# Calculated mean nearest-neighbour distance and density of crystals of space group R-3m

The following values of the mean nearest-neighbour distance and density refer to 15 crystals of space group R-3m and were obtained from LDA calculations performed with SIESTA. Unlike the other columns, the mean atomic mass is obtained from the formula alone and not from the calculations.

```
crystal    mean atomic mass (u)  mean nearest-neighbour distance (Å)  density (g/cm³)
Sn2AsI                      110                                 2.99              6.2
MgZnO2                       30                                 2.09              5.5
NbW3                        161                                 2.73             17.0
BaTl2O2                     116                                 2.60              9.1
Zr2SN                        57                                 2.35              6.6
SrCaF4                       34                                 2.34              4.0
LiCu3O2                      38                                 1.78              5.4
Nb2V2MoC5                    44                                 2.13              7.5
Zr3Hf2O10                    53                                 2.16              8.3
ZrNbC2                       52                                 2.25              7.4
VPbO2                        73                                 2.12              8.6
FeBi2Se4                    113                                 2.75              7.6
LiSn2As2                     79                                 2.71              5.8
CaHgO2                       68                                 2.04              7.0
GeSn4                       109                                 2.71              5.7
```

Crystals with a larger mean nearest-neighbour distance tend, on the whole, to have a higher mean atomic mass as well. An exception is SrCaF4 compared with CaHgO2: its mean nearest-neighbour distance is larger, 2.34 Å against 2.04 Å, yet its mean atomic mass, 34 u, is lower than the 68 u of CaHgO2. With almost equal mean nearest-neighbour distance, namely 2.73 Å for NbW3 and 2.71 Å for LiSn2As2, the two crystals nevertheless show a clear difference in mean atomic mass: 161 u and 79 u.